Table of distance to the site's neighbours, change in volume per atom and gap between filled and empty levels for arsenic-doped crystals

This table gives the distance to the site's neighbours, change in volume per atom and gap between filled and empty levels for 6 arsenic-doped crystals. The values come from calculations with PBEsol, done in the unnamed code.

```
crystal	crystal structure	defect	mean distance to neighbours (Å)	change in volume (%)	gap between filled and empty levels (eV)
Al2O3	R-3c	As-doped, cell of 40 atoms	2.09	2.7	3.79
Ga7InP8	I-4m2	As-doped, cell of 32 atoms	2.44	0.7	1.28
AlSb	zinc blende	As-doped, cell of 54 atoms	2.77	0.5	0.42
HgTe	zinc blende	As-doped, cell of 32 atoms	2.81	0.6	0.00
Ca3GeO	Pm-3m	As-doped, cell of 40 atoms	3.33	-0.2	0.00
SnO2	Pbcn	As-doped, cell of 24 atoms	2.29	8.8	0.00
```

The distance to the site's neighbours ranges from 2.09 Å for As-doped Al2O3 to 3.33 Å for As-doped Ca3GeO. Crystals with a larger distance to the site's neighbours mostly have a smaller change in volume per atom. There are exceptions. Compare As-doped HgTe with As-doped AlSb. The distance to the site's neighbours is larger for As-doped HgTe (2.81 Å) than for As-doped AlSb (2.77 Å). Still, the change in volume per atom of As-doped HgTe is larger, at 0.6 % against 0.5 %.